For 8 crystals that contain hydrogen, the density, mean nearest-neighbour distance and band gap given below were obtained from PBE+SOC calculations carried out in SIESTA.

```
crystal,structure,density (g/cm³),mean nearest-neighbour distance (Å),band gap (eV)
NaLiMg2Pd2H6,P-3m1,3.51,1.8650,0.000
Ba2NaLiPd2H6,P-3m1,4.64,2.0484,1.333
Cs2CdHgH6,Fm-3m,6.02,2.3224,0.000
NaH,rock salt,1.41,2.4199,3.764
RbLiH2,P4/mmm,1.93,2.7080,1.866
RbNaH2,P4/mmm,2.08,2.7990,2.061
RbKH2,P4/mmm,2.04,2.9508,2.823
CsRbH2,P4/mmm,2.96,3.1349,2.202
```

Density and band gap are negatively correlated in this set: crystals whose density is higher mostly have a smaller band gap. The trend does not hold for CsRbH2 and RbLiH2. Although the density of CsRbH2, 2.96 g/cm³, is higher than that of RbLiH2, 1.93 g/cm³, the band gap of CsRbH2 (2.202 eV) is larger than that of RbLiH2 (1.866 eV). Descending the group gives RbLiH2 1.866 eV, RbNaH2 2.061 eV, RbKH2 2.823 eV, that is, a band gap that grows with every step.